Crystals of three elements: minimum direct gap, mean nearest-neighbour distance, effective hole mass and formation energy

This page collects calculated minimum direct gap, mean nearest-neighbour distance, effective hole mass and formation energy for 7 crystals of three elements. The calculations were carried out in SIESTA at the vdW-DF level.

```
crystal	structure	minimum direct gap (eV)	mean nearest-neighbour distance (Å)	hole mass (mₑ)	formation energy (eV/atom)
Ca2ZrO4	I4/mmm	3.4	2.12	1.5	-3.4612
NaScO2	I4_1/amd	3.5	2.15	1.5	-3.0394
ZrCO4	I4_1/amd	4.1	1.55	2.3	-2.3311
NaReO4	I4_1/amd	3.8	1.86	3.0	-2.0888
Hf2CN4	P-3m1	2.8	1.75	1.3	-1.3528
LaAuSe2	Pnnm	1.9	2.69	0.7	-1.3187
AlBN2	P3m1	5.1	1.66	0.8	-1.2018
```

- The largest minimum direct gap in the table is found for AlBN2 (5.1 eV), the smallest for LaAuSe2 (1.9 eV).
- Minimum direct gap and mean nearest-neighbour distance tend to run in opposite directions: where the minimum direct gap is larger, the mean nearest-neighbour distance is mostly smaller.
- An exception is found for NaScO2 and Hf2CN4: the minimum direct gap of NaScO2 is larger (3.5 eV against 2.8 eV), yet its mean nearest-neighbour distance is larger (2.15 Å against 1.75 Å).